The data cover 11 point defects in crystals that contain indium. Their maximum shift of a host atom and defect formation energy were computed in VASP at the PBE level.

| crystal | crystal structure | defect | max. shift of a host atom (Å) | defect formation energy (eV) |
|---|---|---|---|---|
| GaInAsN | R3m | As-on-Ga antisite, cell of 28 atoms | 0.07 | 1.779 |
| Sc4GaInN6 | C2/m | Sc vacancy (site 2 of 2), cell of 23 atoms | 0.14 | 8.957 |
| GaInO3 | R32 | Ga-on-In antisite, cell of 40 atoms | 0.18 | -0.602 |
| AlGaIn2N4 | Pm | N vacancy (next to 1 Ga and 3 In), cell of 31 atoms | 0.20 | 1.544 |
| InCuSe2 | P3m1 | Cu-on-In antisite, cell of 36 atoms | 0.22 | 0.226 |
| InAlN2 | R3m | Al-on-In antisite, cell of 28 atoms | 0.23 | -3.286 |
| In3Sb2P | P3m1 | Sb-on-P antisite, cell of 24 atoms | 0.24 | -0.034 |
| InCuO2 | R-3m | Cu interstitial, −2% biaxial strain in the (0001) plane, cell of 29 atoms | 0.38 | 2.199 |
| InN | wurtzite | N interstitial, cell of 37 atoms | 0.61 | 3.382 |
| KInP2S7 | C2 | S vacancy (site 4 of 4), cell of 32 atoms | 0.67 | 0.563 |
| Ti4AlInN2 | P-6m2 | Al interstitial, cell of 33 atoms | 1.69 | 2.521 |

The largest value of the maximum shift of a host atom is 1.69 Å, for the Al interstitial in Ti4AlInN2. The smallest is 0.07 Å, for the As-on-Ga antisite in GaInAsN. These data show no clear dependence of the defect formation energy on the maximum shift of a host atom. The 4 crystals that contain gallium have a mean maximum shift of a host atom of 0.15 Å. The other crystals have a mean of 0.58 Å. Each defect is neutral. Its energy is computed for atoms exchanged with the pure elements.